# Calculated maximum shift of a host atom and density of states near the Fermi level of point defects in crystals that contain carbon

For 11 point defects in crystals that contain carbon, the maximum shift of a host atom and density of states near the Fermi level given in the table were obtained from PBE calculations performed with GPAW.

```
crystal    crystal structure                                            defect  max. shift of a host atom (Å)  DOS within 0.4 eV of the Fermi level (states/eV per atom)
HfTaNbC3                P3m1                  C interstitial, cell of 25 atoms                          0.333                                                       0.28
Ta2VC3                 P-3m1                       V vacancy, cell of 23 atoms                          0.095                                                       0.33
Si3C                    Fmm2        Si vacancy (next to 1 C), cell of 31 atoms                          0.443                                                       0.17
Nb2InC              P6_3/mmc               Nb-on-In antisite, cell of 32 atoms                          0.022                                                       0.45
Si3Ge5C4                  Pm  Si-on-C antisite (site 3 of 4), cell of 24 atoms                          0.343                                                       0.07
HfTa3WC5                 R3m         C vacancy (site 1 of 5), cell of 29 atoms                          0.148                                                       0.34
HfTa2C3                P-3m1                      Ta vacancy, cell of 23 atoms                          0.070                                                       0.25
TiTaC2                P4/mmm               Ta-on-Ti antisite, cell of 32 atoms                          0.018                                                       0.30
TaNbC2                  R-3m                      Ta vacancy, cell of 27 atoms                          0.116                                                       0.29
Ge2SnPb2C               P3m1               Ge-on-Sn antisite, cell of 24 atoms                          0.147                                                       0.24
Si6GeC5                   Cm  Si-on-C antisite (site 5 of 5), cell of 24 atoms                          0.258                                                       0.09
```

Across the table, the maximum shift of a host atom generally runs opposite to the density of states near the Fermi level: where the density of states near the Fermi level is higher, the maximum shift of a host atom is usually smaller. This trend does not hold for every pair, however. Of the C vacancy in HfTa3WC5 and the Ta vacancy in HfTa2C3, the C vacancy in HfTa3WC5 has the higher density of states near the Fermi level (0.34 states/eV per atom against 0.25 states/eV per atom), yet its maximum shift of a host atom (0.148 Å) is larger than that of the Ta vacancy in HfTa2C3 (0.070 Å).